### Results for crystals of space group P-4m2 that contain fluorine: electronic permittivity and lattice parameter a

For 6 crystals of space group P-4m2 that contain fluorine, the electronic permittivity and lattice parameter a were calculated with PBEsol using VASP, and the results are collected in the table below.

| crystal | electronic relative permittivity | a (Å) |
|---|---|---|
| Ba2CdSe2F2 | 5.07 | 4.24 |
| Sr2CdSe2F2 | 5.04 | 4.06 |
| Ca2CdSe2F2 | 5.36 | 3.88 |
| ZrHfN2F2 | 6.44 | 3.63 |
| HfSnN2F2 | 6.17 | 3.62 |
| HfTiN2F2 | 7.93 | 3.54 |

On the whole, the lattice parameter a tends to fall as the electronic permittivity rises. Ba2CdSe2F2 and Sr2CdSe2F2 go against this tendency. Ba2CdSe2F2 has the higher electronic permittivity (5.07 against 5.04), yet its lattice parameter a is larger (4.24 Å against 4.06 Å). A steady rise in the lattice parameter a is seen when a single element is taken down its group: Ca2CdSe2F2 3.88 Å, Sr2CdSe2F2 4.06 Å, Ba2CdSe2F2 4.24 Å. The 3 crystals that contain selenium have a mean lattice parameter a of 4.06 Å, compared with 3.60 Å for the rest. In terms of lattice parameter a, the extremes are Ba2CdSe2F2 (4.24 Å) and HfTiN2F2 (3.54 Å).